This section records the defect formation energy, maximum shift of a host atom and outward shift of the neighbours calculated for 13 point defects in crystals that contain nitrogen. All values came from PET-OMAD-S calculations carried out in UPET 0.3.1.

| crystal | crystal structure | defect | defect formation energy (eV) | max. shift of a host atom (Å) | mean outward shift of neighbours (Å) |
|---|---|---|---|---|---|
| ZrHfN | Pmn2_1 | Hf-on-Zr antisite, cell of 24 atoms | 0.0 | 0.03 | −0.03 |
| TaVN | P4/nmm | V-on-Ta antisite, cell of 24 atoms | 0.4 | 0.03 | −0.03 |
| HfTi2N3 | P-3m1 | Hf-on-Ti antisite, cell of 24 atoms | 0.2 | 0.05 | 0.04 |
| HfTiN2 | P4/mmm | N vacancy (next to 4 Hf and 2 Ti), cell of 31 atoms | 3.5 | 0.05 | 0.02 |
| HfNbCN | R3m | C-on-N antisite, cell of 28 atoms | 1.6 | 0.05 | −0.03 |
| TiTa3Nb2N6 | Amm2 | Nb vacancy (site 1 of 2), cell of 23 atoms | 2.1 | 0.06 | 0.06 |
| Nb2CrWN2 | P4mm | Nb vacancy (site 2 of 2), cell of 23 atoms | 3.1 | 0.08 | 0.03 |
| TaNbCN | P3m1 | N vacancy (next to 6 Nb), cell of 31 atoms | 1.3 | 0.11 | −0.05 |
| Zr7HfN8 | C2/m | Zr vacancy (site 4 of 4), cell of 31 atoms | 3.3 | 0.11 | 0.08 |
| TaNb2CN2 | P3m1 | Ta vacancy, cell of 23 atoms | 4.6 | 0.13 | 0.11 |
| ScN | rock salt | Sc vacancy, cell of 53 atoms | 9.1 | 0.13 | 0.13 |
| TaRuN | P4/nmm | Ta vacancy, cell of 23 atoms | 1.9 | 0.24 | 0.07 |
| Sc5InN6 | C2/m | N vacancy (next to 1 In and 5 Sc), cell of 35 atoms | 3.0 | 0.42 | 0.02 |

The outward shift of the neighbours and the defect formation energy generally rose together: a larger outward shift of the neighbours mostly went with a higher defect formation energy. One exception was the Ta vacancy in TaRuN, whose outward shift of the neighbours of 0.07 Å was larger than the 0.02 Å of the N vacancy in HfTiN2, while its defect formation energy, 1.9 eV, was lower than that of the N vacancy in HfTiN2, 3.5 eV. The outward shift of the neighbours ranged from −0.05 Å for the N vacancy in TaNbCN to 0.13 Å for the Sc vacancy in ScN.

All defects were treated as neutral, and their energies referred to atoms exchanged with the pure elements.